Calculations with the unnamed plane-wave code at the HSE06 level supply the densities of states near the Fermi level of the 10 crystals that contain copper assembled in the table. The geometries entering these calculations stem from an earlier relaxation with r2SCAN. The mean atomic mass given in the table is not a calculated result but follows directly from the chemical formula.

```
crystal            mean atomic mass (u)  DOS within 0.2 eV of the Fermi level (states/eV per atom)
TaAlCu2 (P4/mmm)                  83.76                                                      0.364
Cu3Sn (Pmmn)                      77.34                                                      0.217
NiCu3 (Cmmm)                      62.33                                                      0.302
ZrNi4Cu (F-43m)                   64.92                                                      0.383
Zn2CuPd (P4/mmm)                  75.18                                                      0.269
CuPt7 (Fm-3m)                    178.64                                                      0.781
CoCuSn4 (P4/mmm)                  99.55                                                      0.310
NiCu3 (P6_3/mmc)                  62.33                                                      0.293
Cu2Ge (P-62m)                     66.57                                                      0.209
Al4CuIr5 (P4/mmm)                113.26                                                      0.172
```

Al4CuIr5 has the lowest density of states near the Fermi level in the table, 0.172 states/eV per atom, whereas that of CuPt7, 0.781 states/eV per atom, is the highest. No consistent connection between the mean atomic mass and the density of states near the Fermi level emerges from these data.